The table lists 19 point defects in crystals that contain nitrogen. For each, it gives the maximum gap near the Fermi level, distance to the site's neighbours and change in volume per atom. The values were calculated with HSE06 in the unnamed plane-wave code.

| crystal | crystal structure | defect | max. gap near the Fermi level (eV) | mean distance to neighbours (Å) | change in volume (%) |
|---|---|---|---|---|---|
| InN | zinc blende | 3.7% Zr | 0.57 | 2.081 | 0.64 |
| Zn3N2 | Ia-3 | Ga-doped, cell of 40 atoms | 0.68 | 1.997 | 0.83 |
| BaCuN | C2/c | P-doped, cell of 36 atoms | 0.71 | 2.150 | 3.42 |
| ScN | rock salt | Ca-doped, cell of 54 atoms | 0.96 | 2.352 | 0.96 |
| ZrZnN2 | P3m1 | Si-doped, cell of 36 atoms | 0.97 | 2.514 | 2.90 |
| CuPN2 | I-42d | 25% Mo | 0.99 | 1.909 | 6.85 |
| Ba2ZnAsN | P2_1/m | In-doped, cell of 40 atoms | 1.04 | 2.103 | 1.14 |
| Ge3N4 | P6_3/m | Cu-doped, cell of 42 atoms | 1.68 | 1.890 | 0.73 |
| GaN | zinc blende | 12.5% Cr | 1.83 | 1.951 | 0.56 |
| Y2C3N6 | C2/m | 16.7% As | 2.11 | 1.792 | 26.54 |
| Si2N2O | Cmc2_1 | W-doped, cell of 60 atoms | 2.72 | 1.939 | 1.58 |
| Hf2CN4 | P-3m1 | Sn-doped, cell of 28 atoms | 2.86 | 2.063 | 0.72 |
| Si3N4 | P6_3/m | 16.7% Pb | 3.12 | 2.053 | 9.60 |
| SiN2 | Pa-3 | Ti-doped, cell of 48 atoms | 3.31 | 1.999 | 1.95 |
| AgCSN | Pnnm | 12.5% Se | 3.34 | 1.815 | 1.35 |
| GeN2 | Pa-3 | 6.25% F | 3.55 | 2.016 | 1.92 |
| Zn2PN3 | Cmc2_1 | 12.5% Sb | 3.59 | 1.947 | 2.82 |
| MgCN2 | P6_3/mmc | 12.5% B | 4.36 | 1.321 | 0.32 |
| Mg2PN3 | Cmc2_1 | 25% As | 4.78 | 1.776 | 2.70 |

The largest change in volume per atom belonged to Y2C3N6 with 16.7% As. It came to 26.54 %. The smallest belonged to MgCN2 with 12.5% B, at 0.32 %. Change in volume per atom and maximum gap near the Fermi level showed no clear relation in this table.